### Calculated lattice parameter a and minimum direct gap of crystals of space group Fm-3m that contain oxygen

Using SIESTA with vdW-DF-C09, we computed lattice parameter a and minimum direct gap for 14 crystals of space group Fm-3m that contain oxygen. The values follow.

```json
[
  {"crystal": "Ba2TaAlO6", "a (Å)": 7.9656, "minimum direct gap (eV)": 3.6},
  {"crystal": "Ca2TiSnO6", "a (Å)": 7.9062, "minimum direct gap (eV)": 3.2},
  {"crystal": "Sr2TiSnO6", "a (Å)": 7.9897, "minimum direct gap (eV)": 3.2},
  {"crystal": "Ba2TiSnO6", "a (Å)": 8.1321, "minimum direct gap (eV)": 2.7},
  {"crystal": "ScTaPb2O6", "a (Å)": 8.1163, "minimum direct gap (eV)": 2.5},
  {"crystal": "Sr2HfTiO6", "a (Å)": 8.0085, "minimum direct gap (eV)": 2.5},
  {"crystal": "HfTiPb2O6", "a (Å)": 8.0568, "minimum direct gap (eV)": 2.5},
  {"crystal": "Ba2HfTiO6", "a (Å)": 8.1440, "minimum direct gap (eV)": 2.4},
  {"crystal": "Ba2ZrTiO6", "a (Å)": 8.1663, "minimum direct gap (eV)": 2.3},
  {"crystal": "Ba2ZrPbO6", "a (Å)": 8.4996, "minimum direct gap (eV)": 2.0},
  {"crystal": "ScTaGe2O6", "a (Å)": 7.9910, "minimum direct gap (eV)": 1.6},
  {"crystal": "Ba2TiPbO6", "a (Å)": 8.2862, "minimum direct gap (eV)": 1.3},
  {"crystal": "Mg2HfTiO6", "a (Å)": 7.8667, "minimum direct gap (eV)": 1.2},
  {"crystal": "Mg2ScTaO6", "a (Å)": 7.9316, "minimum direct gap (eV)": 1.2}
]
```

Here the minimum direct gap and the lattice parameter a are not clearly related. For the 4 entries that contain lead, the mean lattice parameter a comes to 8.2397 Å, compared with 8.0102 Å for the rest.

Such calculations do not establish that each crystal can be made, and some of them exist only on paper.